The table lists the bulk modulus, density and maximum zone-centre phonon frequency without LO shift of 10 crystals that contain gallium. All values were calculated with r2SCAN in the unnamed plane-wave code.

| crystal | structure | bulk modulus (GPa) | density (g/cm³) | max. phonon at Γ, no LO shift (cm⁻¹) |
|---|---|---|---|---|
| GaCuAg | P3m1 | 105.5 | 8.89 | 203.4 |
| Nb2GaC | P6_3/mmc | 189.3 | 7.69 | 632.1 |
| AlGaIn4N6 | P3m1 | 155.3 | 6.33 | 768.4 |
| ScGaIn2O6 | R3 | 187.5 | 6.30 | 650.9 |
| AlGaTeO6 | P-42_1m | 221.4 | 5.92 | 815.6 |
| AlGaIn4Sb6 | P3m1 | 46.1 | 5.37 | 308.8 |
| GaAlAs2 | P3m1 | 74.1 | 4.48 | 359.9 |
| AlGa5SbP5 | P3m1 | 79.7 | 4.17 | 446.9 |
| Al5GaN6 | P31m | 208.5 | 3.78 | 737.5 |
| GaAlP2 | P-4m2 | 89.2 | 3.23 | 438.5 |

Where the bulk modulus is higher, the maximum zone-centre phonon frequency without LO shift is usually higher as well. One exception concerns GaCuAg and GaAlAs2. Of the two, GaCuAg has the higher bulk modulus, at 105.5 GPa compared with 74.1 GPa. Its maximum zone-centre phonon frequency without LO shift of 203.4 cm⁻¹ is nevertheless lower than the 359.9 cm⁻¹ found for GaAlAs2. A further exception is Nb2GaC, which has a higher bulk modulus than AlGaIn4N6 (189.3 GPa against 155.3 GPa). Its maximum zone-centre phonon frequency without LO shift, however, is lower, at 632.1 cm⁻¹ against 768.4 cm⁻¹.